This table gives calculated values of the minimum optical phonon frequency, maximum zone-centre phonon frequency without LO shift and density of states near the Fermi level for 12 elemental crystals, with every calculation done in SIESTA 5.4.2 at the vdW-DF-cx level.

| crystal | structure | min. optical phonon at Γ (cm⁻¹) | max. phonon at Γ, no LO shift (cm⁻¹) | DOS within 0.2 eV of the Fermi level (states/eV per atom) |
|---|---|---|---|---|
| In | I4_1/amd | 17.0 | 118 | 0.546 |
| In | hcp | 24.1 | 111 | 0.466 |
| Tl | hcp | 30.0 | 86 | 0.439 |
| Cd | hcp | 36.2 | 97 | 0.230 |
| Sn | I4_1/amd | 40.3 | 131 | 0.482 |
| Au | hcp | 47.3 | 161 | 0.294 |
| Ge | I4_1/amd | 52.8 | 143 | 0.401 |
| Ag | hcp | 75.1 | 185 | 0.283 |
| Rh | P6_3/mmc | 92.1 | 247 | 1.502 |
| Co | P6_3/mmc | 114.2 | 241 | 0.912 |
| Cu | hcp | 115.3 | 281 | 0.312 |
| Si | I4_1/amd | 136.7 | 339 | 0.359 |

For these crystals, the minimum optical phonon frequency and the density of states near the Fermi level vary without any clear connection to each other. Of all the crystals in the table, Rh has the highest density of states near the Fermi level at 1.502 states/eV per atom, while Cd has the lowest density of states near the Fermi level at 0.230 states/eV per atom. With a minimum optical phonon frequency of 114.2 cm⁻¹, Co is very close to Cu at 115.3 cm⁻¹, yet the density of states near the Fermi level of Co is 0.912 states/eV per atom compared with 0.312 states/eV per atom for Cu.